The table below gives defect formation energy and maximum shift of a host atom for 12 point defects in crystals that contain carbon. All values were obtained from SevenNet-0 calculations carried out in SevenNet.

```
crystal,crystal structure,defect,defect formation energy (eV),max. shift of a host atom (Å)
NbSi5C6,P3m1,"C vacancy (site 2 of 6), cell of 47 atoms",2.7,0.04
Hf3CN2,I4/mmm,"N-on-C antisite, cell of 30 atoms",-1.5,0.03
TaNb3C4,Pm-3m,"C vacancy (next to 4 Nb and 2 Ta), cell of 31 atoms",0.3,0.13
SiC,P6_3mc,"C-on-Si antisite (site 1 of 2), +4.5% biaxial strain in the (0001) plane, cell of 32 atoms",5.4,0.23
Ga3InC3,P-6m2,"C vacancy (5-fold site), cell of 27 atoms",-0.6,0.21
Zr3TiC4,Pm-3m,"Ti vacancy, cell of 31 atoms",7.3,0.17
ZrC,rock salt,"N interstitial, cell of 33 atoms",2.1,0.55
ZrHfAl4C5,R3m,"Hf-on-Al antisite (site 2 of 4), cell of 33 atoms",-0.7,0.16
Hf2AlW2C3,P-3m1,"W-on-Hf antisite (3-fold site), cell of 48 atoms",1.0,0.26
Si10SnC,Cm,"Si vacancy (site 8 of 10), cell of 23 atoms",2.0,0.67
CsAgC2,P4_2/mmc,"O interstitial, cell of 33 atoms",-1.7,0.68
Ti4C3N,R-3m,"N-on-C antisite (site 1 of 2), cell of 32 atoms",-1.8,0.02
```

The data give no clear sign that the defect formation energy depends on the maximum shift of a host atom. All defects considered here are neutral. Their energies refer to atoms exchanged with the pure elements.